## Lattice parameter a and minimum optical phonon frequency of crystals of space group I4/mmm

This table records the calculated lattice parameter a and minimum optical phonon frequency for 8 crystals of space group I4/mmm. All calculations were done with LDA in GPAW 26.7.0.

```
crystal  a (Å)  min. optical phonon at Γ (cm⁻¹)
Al2Ir    3.225                           207.24
Zr2Cu    3.157                           136.54
Zr2Ag    3.174                           122.30
ScAu2    3.482                           103.49
Zr2Au    3.243                            95.24
YAu2     3.653                            84.68
BaAl4    4.477                            79.24
Bi2SeO2  3.836                            59.93
```

Al2Ir gave the highest minimum optical phonon frequency of all the crystals listed (207.24 cm⁻¹), and Bi2SeO2 gave the lowest minimum optical phonon frequency (59.93 cm⁻¹). Crystals with a higher minimum optical phonon frequency mostly had a smaller lattice parameter a. Al2Ir did not follow this tendency. Its minimum optical phonon frequency was higher than that of Zr2Cu (207.24 cm⁻¹ against 136.54 cm⁻¹), yet its lattice parameter a was larger, at 3.225 Å against 3.157 Å. Along the series Zr2Cu 136.54 cm⁻¹, Zr2Ag 122.30 cm⁻¹, Zr2Au 95.24 cm⁻¹, in which one element moved down its group while the rest stayed the same, every step lowered the minimum optical phonon frequency.